Crystals of space group I-42m that contain sulfur: band gap, formation energy and lattice parameter a

This table covers 9 crystals of space group I-42m that contain sulfur. For each of them it gives the band gap, formation energy and lattice parameter a. The values come from PBE calculations run in VASP 6.6.1.

| crystal | band gap (eV) | formation energy (eV/atom) | a (Å) |
|---|---|---|---|
| Li4TiS4 | 2.45 | -1.338 | 5.88 |
| Li3PS4 | 2.80 | -0.940 | 5.58 |
| K3PS4 | 2.56 | -0.904 | 6.83 |
| Na3PS4 | 2.74 | -0.839 | 6.19 |
| KNbAg2S4 | 0.91 | -0.703 | 6.64 |
| TiCu4S4 | 1.43 | -0.615 | 5.46 |
| HfSn3S8 | 0.00 | -0.466 | 6.14 |
| ZnAg2SnS4 | 0.20 | -0.374 | 5.56 |
| ZnAg2PbS4 | 0.00 | -0.258 | 5.70 |

ZnAg2PbS4 has the highest formation energy of the table, -0.258 eV/atom. Li4TiS4 has the lowest, -1.338 eV/atom. In most pairs of crystals, the one with the larger band gap has the lower formation energy. Na3PS4 and Li4TiS4 go against this tendency. Na3PS4 has the larger band gap, 2.74 eV against 2.45 eV. Yet its formation energy is higher, -0.839 eV/atom against -1.338 eV/atom.